This table collects band gap, surface energy and density of states near the Fermi level for 6 films with (001) faces that contain oxygen, each calculated with PBEsol in Quantum ESPRESSO.

```
crystal      crystal structure    film  band gap (eV)  surface energy (J/m²)  DOS within 0.2 eV of the Fermi level (states/eV per atom)
MnO(001)             rock salt   8.7 Å           0.00                   0.62                                                       0.34
Sr2VO4(001)             I4/mmm   6.3 Å           0.00                   0.69                                                       0.40
YCrO4(001)              I4_1/a   5.6 Å           0.00                   0.71                                                       0.39
NbO2(001)                 C2/m   6.3 Å           0.00                   1.02                                                       0.41
OsO2(001)               rutile  11.2 Å           0.00                   2.26                                                       0.40
RhO2(001)               rutile   7.7 Å           0.00                   2.32                                                       0.88
```

On the whole, density of states near the Fermi level follows surface energy: where the surface energy is higher, the density of states near the Fermi level tends to be higher. YCrO4(001) and Sr2VO4(001) go against this: YCrO4(001) has the higher surface energy of the two (0.71 J/m² against 0.69 J/m²), yet its density of states near the Fermi level is lower, 0.39 states/eV per atom against 0.40 states/eV per atom. The surface energy is highest for RhO2(001) and lowest for MnO(001), at 2.32 J/m² and 0.62 J/m² respectively.